### Band gap and mean nearest-neighbour distance for a set of crystals that contain arsenic

Listed below are the band gap and mean nearest-neighbour distance of 7 crystals that contain arsenic. All values were obtained from calculations with r2SCAN+D3(BJ) in GPAW.

| crystal | structure | band gap (eV) | mean nearest-neighbour distance (Å) |
|---|---|---|---|
| Na3As | Fm-3m | 0.999 | 3.031 |
| In2BiAs | P-4m2 | 0.000 | 2.725 |
| AlAs | rock salt | 0.000 | 2.619 |
| GaInBiAs | Pmm2 | 0.000 | 2.606 |
| SbAsS2I2 | Pmc2_1 | 1.700 | 2.586 |
| LiBeAs | P4/nmm | 1.408 | 2.415 |
| Al3B3As2N4 | P3m1 | 0.000 | 1.844 |

The mean nearest-neighbour distance and the band gap do not appear to be related in any clear way here. For AlAs and SbAsS2I2, the mean nearest-neighbour distance is almost equal (2.619 Å and 2.586 Å), while the band gap is clearly not (0.000 eV and 1.700 eV). In this set, the mean nearest-neighbour distance is largest for Na3As and smallest for Al3B3As2N4, with values of 3.031 Å and 1.844 Å.